Density and volume per atom of crystals that contain vanadium

Below are the calculated density and volume per atom of 10 crystals that contain vanadium. The calculations used BEEF-vdW as implemented in VASP 6.6.1. The mean atomic mass depends only on the formula of a crystal and is therefore not part of the calculated results.

| crystal | mean atomic mass (u) | density (g/cm³) | volume per atom (Å³) |
|---|---|---|---|
| V2O5 (C2/c) | 25.98 | 3.99 | 10.800 |
| VO2 (P4_2/mnm) | 27.65 | 4.56 | 10.077 |
| VO2 (rutile) | 27.65 | 4.56 | 10.077 |
| V2O3 (R-3c) | 29.98 | 4.83 | 10.296 |
| VGaO4 (P2/c) | 30.78 | 5.06 | 10.094 |
| VC (rock salt) | 31.48 | 5.81 | 8.997 |
| VCu2 (Immm) | 59.34 | 7.85 | 12.558 |
| TaNbVN3 (P-6) | 61.14 | 9.36 | 10.847 |
| TaVC2 (P4/mmm) | 63.98 | 10.33 | 10.284 |
| V3Pd2 (I4/mmm) | 73.13 | 8.46 | 14.358 |

- The density ranges from 3.99 g/cm³ for V2O5 to 10.33 g/cm³ for TaVC2.
- Crystals with a higher mean atomic mass tend to have a higher density as well, though not in every case.
- The tendency does not hold for V3Pd2 and TaNbVN3. Although the mean atomic mass of V3Pd2 is higher (73.13 u compared with 61.14 u), its density of 8.46 g/cm³ is lower than the 9.36 g/cm³ of TaNbVN3.
- The lower density of V3Pd2 compared with TaNbVN3 comes entirely from the space its atoms occupy. Its volume per atom is 14.358 Å³, while that of TaNbVN3 is 10.847 Å³, and this difference is large enough to offset the heavier atoms of V3Pd2.
- Separating the table into crystals that contain oxygen and those that do not gives mean densities of 4.60 g/cm³ for the 5 in the first group and 8.36 g/cm³ for the rest.